The table below lists the calculated net spin moment per atom and Fermi velocity of 10 crystals of two elements. All values were obtained with LDA in Elk. Before these calculations, the structures had been relaxed with PBE.

```
crystal   structure  net moment per atom (μB)  mean Fermi velocity (×10⁵ m/s)
FePt3    Cu3Au type                      1.02                            2.75
Co2Rh     CdI2 type                      0.00                            2.60
CeMg      CsCl type                      0.45                            0.86
FeRh      CsCl type                      2.09                            2.85
EuO       rock salt                      3.45                            1.39
GdZn      CsCl type                      3.65                            2.70
MnCd      CsCl type                      1.84                            3.37
TiCo      CsCl type                      0.25                            3.13
Mn3Al         Fm-3m                      0.43                            1.73
AlFe3         Fm-3m                      1.46                            2.38
```

The net spin moment per atom ranges from 0.00 μB for Co2Rh up to 3.65 μB for GdZn. The data give no clear sign that the net spin moment per atom depends on the Fermi velocity in this set. With an almost equal Fermi velocity, 2.75 ×10⁵ m/s for FePt3 and 2.70 ×10⁵ m/s for GdZn, the two crystals still differ clearly in their net spin moment per atom: 1.02 μB against 3.65 μB.